### Tungsten vacancies: maximum shift of a host atom and density of states near the Fermi level

Each row of the table is one of 7 tungsten vacancies, and the columns give its maximum shift of a host atom and density of states near the Fermi level. The numbers were calculated in Quantum ESPRESSO with PBEsol.

```
crystal   crystal structure                                                              defect  max. shift of a host atom (Å)  DOS within 0.4 eV of the Fermi level (states/eV per atom)
W3Si4Ge2               Fmm2                 W vacancy (next to 2 Ge and 8 Si), cell of 26 atoms                          0.107                                                        0.2
TiWN2                 P-3m1                                         W vacancy, cell of 35 atoms                          0.219                                                        0.4
WN                  WC type                                         W vacancy, cell of 35 atoms                          0.145                                                        0.4
WP                   I4_1md                                         W vacancy, cell of 35 atoms                          0.115                                                        0.4
WMoN2                 P-6m2                                         W vacancy, cell of 35 atoms                          0.129                                                        0.4
TiWSi2                 Pmm2                                         W vacancy, cell of 31 atoms                          0.106                                                        0.5
CuW                  P4/mmm  W vacancy, −3% biaxial strain in the (001) plane, cell of 31 atoms                          0.119                                                        0.7
```

In this table the maximum shift of a host atom and the density of states near the Fermi level show no clear relation. Of the crystals in the table, 3 contain nitrogen. Their maximum shift of a host atom averages 0.164 Å, while the other crystals average 0.112 Å. With maximum shifts of a host atom of 0.107 Å and 0.106 Å, the W vacancy in W3Si4Ge2 and the W vacancy in TiWSi2 are nearly alike in this respect. Their densities of states near the Fermi level, however, are 0.2 states/eV per atom and 0.5 states/eV per atom. The largest maximum shift of a host atom here is that of the W vacancy in TiWN2, 0.219 Å, and the smallest is that of the W vacancy in TiWSi2, 0.106 Å.